Outward shift of the neighbours, defect formation energy, density of states near the Fermi level and maximum shift of a host atom of point defects in crystals that contain tin

The following table holds calculated values. It gives the outward shift of the neighbours, defect formation energy, density of states near the Fermi level and maximum shift of a host atom for 14 point defects in crystals that contain tin. The calculations used r2SCAN in the unnamed code.

```
crystal      crystal structure                                                            defect  mean outward shift of neighbours (Å)  defect formation energy (eV)  DOS within 0.4 eV of the Fermi level (states/eV per atom)  max. shift of a host atom (Å)
LiMg14Sn                  Amm2                        Mg vacancy (site 6 of 7), cell of 31 atoms                                   0.0                          0.74                                                      0.362                          0.085
Ge3Sn                     Fmm2                                      Sn vacancy, cell of 31 atoms                                  −0.3                          2.59                                                      0.211                          0.472
Ge7Sn                     Amm2                                      Sn vacancy, cell of 31 atoms                                  −0.3                          2.37                                                      0.165                          0.571
Si2GeSn                   P3m1                               Sn-on-Ge antisite, cell of 36 atoms                                   0.1                          0.12                                                      0.043                          0.141
SnTe2                    Fd-3m                                      Te vacancy, cell of 23 atoms                                   0.3                         −0.10                                                      0.371                          0.319
Re3SnTe4S4                 R3m                        S vacancy (next to 2 Re), cell of 23 atoms                                   0.1                          2.77                                                      0.407                          1.096
Si3GeSn2C4                P3m1                        Si vacancy (next to 4 C), cell of 39 atoms                                   0.3                          4.42                                                      0.125                          0.343
GeSn               zinc blende                                      Ge vacancy, cell of 31 atoms                                  −0.3                          2.18                                                      0.228                          0.328
CoAu5Sn6                 P-3m1                        Au vacancy (site 3 of 3), cell of 35 atoms                                  −0.1                          0.96                                                      0.429                          0.114
Ni4CuAuSn2                R-3m  Ni vacancy (next to 1 Au, 3 Cu, 6 Ni and 4 Sn), cell of 31 atoms                                   0.0                         −0.09                                                      0.495                          0.268
Sn4TeSe2S5                  Cm                         S vacancy (site 4 of 4), cell of 23 atoms                                   0.1                          1.58                                                      0.104                          0.641
Si4GeSn3                    P2                        Si vacancy (site 2 of 3), cell of 31 atoms                                  −0.3                          1.84                                                      0.181                          0.637
Cu8Ag3AuSn4                 Cm                 Ag-on-Cu antisite (site 6 of 6), cell of 32 atoms                                   0.0                          0.19                                                      0.273                          0.140
Pt3Sn4                    R-3m                        Sn vacancy (7-fold site), cell of 27 atoms                                   0.0                          1.10                                                      0.329                          0.225
```

The Si vacancy in Si3GeSn2C4 has the highest defect formation energy in the table, at 4.42 eV. The Te vacancy in SnTe2 has the lowest, at −0.10 eV. Crystals with a larger maximum shift of a host atom mostly have a higher defect formation energy as well. The Te vacancy in SnTe2 and the Au vacancy in CoAu5Sn6 form an exception. The Te vacancy in SnTe2 has the larger maximum shift of a host atom of the two, with 0.319 Å against 0.114 Å. Its defect formation energy, however, is lower, with −0.10 eV against 0.96 eV. Another counterexample involves the S vacancy in Sn4TeSe2S5 and the Si vacancy in Si3GeSn2C4. Of the two, the S vacancy in Sn4TeSe2S5 has the larger maximum shift of a host atom: 0.641 Å, while the Si vacancy in Si3GeSn2C4 has 0.343 Å. Still, the S vacancy in Sn4TeSe2S5 has a defect formation energy of 1.58 eV, which is lower than the 4.42 eV of the Si vacancy in Si3GeSn2C4. Every defect is neutral. The pure elements serve as the source and sink of the exchanged atoms.